The table lists densities of states near the Fermi level for 12 crystals that contain lead, calculated with PBE in VASP. All structures had been relaxed with r2SCAN before these calculations. Mean atomic mass is taken from the formula alone.

| crystal | structure | mean atomic mass (u) | DOS within 0.2 eV of the Fermi level (states/eV per atom) |
|---|---|---|---|
| AgAuPb3 | C2 | 185.29 | 0.44 |
| GeSnPb3 | Cm | 162.59 | 0.24 |
| Ge5Pb3 | Pm | 123.09 | 0.31 |
| Hg2SnPbS4 | Cmmm | 106.92 | 0.25 |
| Si5Pb3 | Pmm2 | 95.25 | 0.23 |
| BePbTeC | I2_12_12_1 | 88.96 | 0.39 |
| Cd2SnPbS4 | Cmmm | 84.87 | 0.17 |
| Cd3PbS4 | Pm-3m | 84.08 | 0.14 |
| SrNb2PbO6 | P4/mmm | 57.66 | 0.31 |
| Si3Ge2PbC2 | Amm2 | 57.59 | 0.24 |
| SiGe2PbN4 | I-4 | 54.57 | 0.04 |
| Si7Pb | R3m | 50.47 | 0.13 |

On the whole, mean atomic mass follows density of states near the Fermi level: the higher the density of states near the Fermi level, the higher the mean atomic mass, with exceptions. BePbTeC and GeSnPb3 go against this: BePbTeC has the higher density of states near the Fermi level (0.39 states/eV per atom against 0.24 states/eV per atom) but the lower mean atomic mass (88.96 u against 162.59 u). The density of states near the Fermi level of AgAuPb3, 0.44 states/eV per atom, is the highest in the table. That of SiGe2PbN4, 0.04 states/eV per atom, is the lowest.